Minimum direct gaps across crystals that contain indium

LDA calculations in Elk 10.4.9 gave the minimum direct gaps listed here for 9 crystals that contain indium. The structures were relaxed beforehand with PBE, a different method. The mean atomic mass column is derived from the formula, not computed.

```
crystal    structure  mean atomic mass (u)  minimum direct gap (eV)
InP      zinc blende                    73                    0.210
GaIn3P4        P-43m                    67                    0.401
AlInAsP         Pmm2                    62                    0.691
GaInP2          P3m1                    62                    0.301
YIn2N3          Immm                    60                    0.443
In2O3           R-3c                    56                    0.911
AlInP2         P-4m2                    51                    1.373
ScInN2          P3m1                    47                    1.343
Sc2InN3        P-3m1                    41                    2.018
```

Mean atomic mass and minimum direct gap mostly run opposite: a higher mean atomic mass usually comes with a smaller minimum direct gap. Not all crystals follow this. GaIn3P4 has a higher mean atomic mass than GaInP2 (67 u against 62 u) but a larger minimum direct gap (0.401 eV against 0.301 eV). Sc2InN3 tops the table in minimum direct gap with 2.018 eV, while InP is at the bottom with 0.210 eV.